**Crystals of space group R-3: Young's modulus and Poisson's ratio**

I ran MACE-MPA-0 calculations in MACE for 10 crystals of space group R-3, and the table collects the resulting Young's modulus and Poisson's ratio.

```
crystal    Young's modulus (GPa)  Poisson's ratio
MgHfB2O6                  194.77             0.26
Nd2AlGaO6                 234.41             0.28
ScInB2O6                  185.99             0.29
Li2PtOsO6                 178.32             0.28
Ba2LaRuO6                  80.92             0.39
AlInB2O6                  251.15             0.27
AlIn3O6                   179.51             0.32
Ir3RuSe8                  238.17             0.25
ScIn3O6                   171.29             0.32
GaInO3                    188.68             0.32
```

Crystals with a higher Young's modulus mostly turn out to have a lower Poisson's ratio. GaInO3 and Li2PtOsO6 break the pattern. With 188.68 GPa, GaInO3 has the higher Young's modulus (against 178.32 GPa for Li2PtOsO6), while its Poisson's ratio of 0.32 is higher than the 0.28 of Li2PtOsO6. On average, the Young's modulus is 221.69 GPa for the 3 crystals that contain aluminium and 176.88 GPa for the rest.